### Calculated volume per atom and density of states near the Fermi level of crystals that contain nitrogen

Below, 8 crystals that contain nitrogen are listed together with their volume per atom and density of states near the Fermi level. All values were computed in GPAW with LDA.

```
crystal	volume per atom (Å³)	DOS within 0.2 eV of the Fermi level (states/eV per atom)
TiAlCN (P4/mmm)	9.082	0.064
Ga3AsPN (P3m1)	17.739	0.084
HfTiN2 (P-6m2)	10.166	0.262
HfTaN2 (P-6m2)	10.623	0.312
TiTa2N3 (P-6m2)	10.062	0.414
NbVCN (P3m1)	9.418	0.490
Mn3GaN (Pm-3m)	10.088	0.673
TiTaCN (Pmm2)	10.309	0.789
```

The volume per atom ranges from 9.082 Å³ for TiAlCN to 17.739 Å³ for Ga3AsPN. The density of states near the Fermi level shows no systematic dependence on the volume per atom for these crystals. For HfTiN2 and TiTaCN, the volume per atom is almost the same (10.166 Å³ versus 10.309 Å³), whereas the density of states near the Fermi level differs clearly (0.262 states/eV per atom versus 0.789 states/eV per atom).

Calculations of this kind do not show whether all of these crystals can be made, and some of them exist only on paper.